**Crystals that contain tellurium: effective electron mass, band gap and effective hole mass**

We calculated the effective electron mass, band gap and effective hole mass of 18 crystals that contain tellurium. The method was revTPSS, and the program was VASP.

| crystal | electron mass (mₑ) | band gap (eV) | hole mass (mₑ) |
|---|---|---|---|
| Cd4Te3Se (P-43m) | 0.1 | 0.75 | 0.172 |
| Be4Te3Se (P-43m) | 0.4 | 2.00 | 0.301 |
| Cd3TeSeS (Imm2) | 0.1 | 0.68 | 0.205 |
| ZnCdTe2 (R3m) | 0.1 | 0.93 | 0.194 |
| SrCaTeS (R3m) | 0.4 | 1.56 | 0.422 |
| Sr2ZnTeO6 (Fm-3m) | 0.2 | 1.39 | 1.071 |
| Zn3TeSeS (Imm2) | 0.1 | 1.34 | 0.265 |
| MgPbTeSe (P3m1) | 0.4 | 1.10 | 0.481 |
| Mg4TeSe3 (R3m) | 0.2 | 1.81 | 0.517 |
| ZnCdTe2 (P-4m2) | 0.1 | 1.08 | 0.193 |
| CdTe (zinc blende) | 0.1 | 0.89 | 0.177 |
| Zn4Te3Se (P-43m) | 0.1 | 1.28 | 0.211 |
| Li2SnTeO6 (R3) | 0.4 | 2.09 | 2.414 |
| BaSrZnTeO6 (F-43m) | 0.2 | 1.09 | 1.085 |
| Mg6SiTe2C (Fm-3m) | 0.3 | 0.76 | 0.244 |
| CdPb4Te4Se (R3m) | 0.2 | 0.70 | 0.253 |
| Mg4Te3Se (P-43m) | 0.2 | 2.35 | 0.459 |
| SnPb4Te5 (I4/mmm) | 0.1 | 0.54 | 0.135 |

Sorting by band gap roughly sorts the crystals by effective hole mass as well. Where the band gap is larger, the effective hole mass is usually larger. An example against the trend is Be4Te3Se. Its band gap of 2.00 eV exceeds the 1.09 eV of BaSrZnTeO6. Its effective hole mass of 0.301 mₑ is nonetheless smaller than that of BaSrZnTeO6, which is 1.085 mₑ. ZnCdTe2 (P-4m2) and CdPb4Te4Se likewise depart from the tendency. Of the two, ZnCdTe2 (P-4m2) has the larger band gap (1.08 eV against 0.70 eV). Its effective hole mass (0.193 mₑ) is still smaller than that of CdPb4Te4Se (0.253 mₑ). Of all crystals listed, Mg4Te3Se has the largest band gap (2.35 eV). SnPb4Te5 has the smallest band gap (0.54 eV). Splitting the table helps here. The 6 crystals that contain cadmium average 0.84 eV in band gap, and the rest average 1.44 eV.